## Calculated formation energy, maximum zone-centre phonon frequency without LO shift, volume per atom and minimum optical phonon frequency for crystals of space group C2/m

Here are formation energy, maximum zone-centre phonon frequency without LO shift, volume per atom and minimum optical phonon frequency for 7 crystals of space group C2/m. All values come from SevenNet-l3i5 calculations run in SevenNet.

| crystal | formation energy (eV/atom) | max. phonon at Γ, no LO shift (cm⁻¹) | volume per atom (Å³) | min. optical phonon at Γ (cm⁻¹) |
|---|---|---|---|---|
| Sn2Te5 | −0.115 | 161.7 | 34.837 | 11.94 |
| HfGa6W | −0.147 | 197.1 | 16.150 | 51.25 |
| GaInS3 | −0.481 | 351.3 | 22.181 | −57.09 |
| Lu2Pb2O7 | −2.029 | 712.8 | 16.992 | −122.64 |
| Ga2Si2O7 | −2.287 | 1191.5 | 10.735 | 84.14 |
| YAl3O6 | −3.054 | 845.8 | 11.727 | 123.95 |
| Zr3Hf2O10 | −3.352 | 627.9 | 11.190 | 71.27 |

The formation energy runs from −3.352 eV/atom for Zr3Hf2O10 up to −0.115 eV/atom for Sn2Te5. On the whole, crystals with a larger volume per atom also have a higher formation energy, though not every pair follows this. GaInS3 and HfGa6W don't fit this. The volume per atom of GaInS3 is larger (22.181 Å³ vs. 16.150 Å³), but its formation energy of −0.481 eV/atom is lower than the −0.147 eV/atom of HfGa6W. Mean formation energy: −2.680 eV/atom for the 4 crystals that contain oxygen, −0.248 eV/atom for all others.

The table gives the phonon frequencies. Keep in mind that a negative number here is an imaginary frequency, which means the structure is unstable in this form.